# Shear modulus, bulk modulus and transverse speed of sound in a set of crystals of three elements

The table below lists the shear modulus, bulk modulus and transverse speed of sound of 16 crystals of three elements, as calculated with PET-MAD-S 1.6 in UPET.

```json
[
  {"crystal": "V3W2C5 (I-4m2)", "shear modulus (GPa)": 56, "bulk modulus (GPa)": 224, "transverse speed of sound (km/s)": 2.65},
  {"crystal": "K4Se5S (Cm)", "shear modulus (GPa)": 9, "bulk modulus (GPa)": 17, "transverse speed of sound (km/s)": 1.70},
  {"crystal": "Mo2SiP (P-6m2)", "shear modulus (GPa)": 161, "bulk modulus (GPa)": 197, "transverse speed of sound (km/s)": 4.75},
  {"crystal": "Y2Al5In (I4/mmm)", "shear modulus (GPa)": 53, "bulk modulus (GPa)": 68, "transverse speed of sound (km/s)": 3.47},
  {"crystal": "ZrTi3Si4 (P2_1/m)", "shear modulus (GPa)": 93, "bulk modulus (GPa)": 135, "transverse speed of sound (km/s)": 4.48},
  {"crystal": "RbBaI3 (Pnma)", "shear modulus (GPa)": 6, "bulk modulus (GPa)": 13, "transverse speed of sound (km/s)": 1.20},
  {"crystal": "ScInN2 (P2/m)", "shear modulus (GPa)": 117, "bulk modulus (GPa)": 193, "transverse speed of sound (km/s)": 4.23},
  {"crystal": "ZrAl4Cu (Cmme)", "shear modulus (GPa)": 19, "bulk modulus (GPa)": 90, "transverse speed of sound (km/s)": 2.10},
  {"crystal": "K3AuSi4 (Pmmn)", "shear modulus (GPa)": 12, "bulk modulus (GPa)": 24, "transverse speed of sound (km/s)": 1.95},
  {"crystal": "ZrTiGe2 (Amm2)", "shear modulus (GPa)": 39, "bulk modulus (GPa)": 109, "transverse speed of sound (km/s)": 2.40},
  {"crystal": "ScAlP2 (P3m1)", "shear modulus (GPa)": 17, "bulk modulus (GPa)": 72, "transverse speed of sound (km/s)": 2.68},
  {"crystal": "LiIn2Pt (Heusler)", "shear modulus (GPa)": 33, "bulk modulus (GPa)": 87, "transverse speed of sound (km/s)": 1.81},
  {"crystal": "YNi2Si2 (I4/mmm)", "shear modulus (GPa)": 73, "bulk modulus (GPa)": 133, "transverse speed of sound (km/s)": 3.52},
  {"crystal": "Pb2SeS (Fd-3m)", "shear modulus (GPa)": 25, "bulk modulus (GPa)": 52, "transverse speed of sound (km/s)": 1.78},
  {"crystal": "RuSiGe (P4/nmm)", "shear modulus (GPa)": 73, "bulk modulus (GPa)": 140, "transverse speed of sound (km/s)": 3.14},
  {"crystal": "TiNbSi2 (Pmmm)", "shear modulus (GPa)": 57, "bulk modulus (GPa)": 140, "transverse speed of sound (km/s)": 3.26}
]
```

The highest shear modulus is found for Mo2SiP and the lowest for RbBaI3. In general, a higher shear modulus goes together with a higher transverse speed of sound. An exception is LiIn2Pt. Its shear modulus of 33 GPa exceeds the 17 GPa of ScAlP2, but its transverse speed of sound, 1.81 km/s, is lower than that of ScAlP2, 2.68 km/s. Comparing Pb2SeS with K3AuSi4 yields one more exception: the shear modulus is higher for Pb2SeS (25 GPa) than for K3AuSi4 (12 GPa), but the transverse speed of sound of Pb2SeS (1.78 km/s) is lower than that of K3AuSi4 (1.95 km/s).